**Calculated distance to the site's neighbours and change in volume per atom of point defects in crystals that contain indium**

The table lists the distance to the site's neighbours and change in volume per atom of 10 point defects in crystals that contain indium. All values were calculated with N12 in VASP 6.6.1.

```
crystal,crystal structure,defect,mean distance to neighbours (Å),change in volume (%)
InAs,zinc blende,"Ca-doped, cell of 32 atoms",2.79,1.390
ScInSe2,R3m,"Br-doped, cell of 28 atoms",2.78,1.676
In2Pt,antifluorite,6.25% Ga,2.67,-1.189
InAgSe2,R-3m,"Al-doped, cell of 28 atoms",2.56,-1.071
Al5InSb3As3,P3m1,"Si-doped, cell of 48 atoms",2.40,-1.003
InAgO2,R-3m,"Hg-doped, cell of 28 atoms",2.34,1.484
CuInS2,P-4m2,"P-doped, cell of 32 atoms",2.34,0.119
Ti2InN,P6_3/mmc,"Se-doped, cell of 32 atoms",2.33,3.856
In2O3,R-3c,3.57% Au,2.22,0.163
TaInO4,P2/c,"Zn-doped, cell of 24 atoms",2.13,-1.018
```

The largest change in volume per atom belongs to Se-doped Ti2InN (3.856 %), the smallest change in volume per atom to In2Pt with 6.25% Ga (−1.189 %). There is no obvious link between the change in volume per atom and the distance to the site's neighbours here.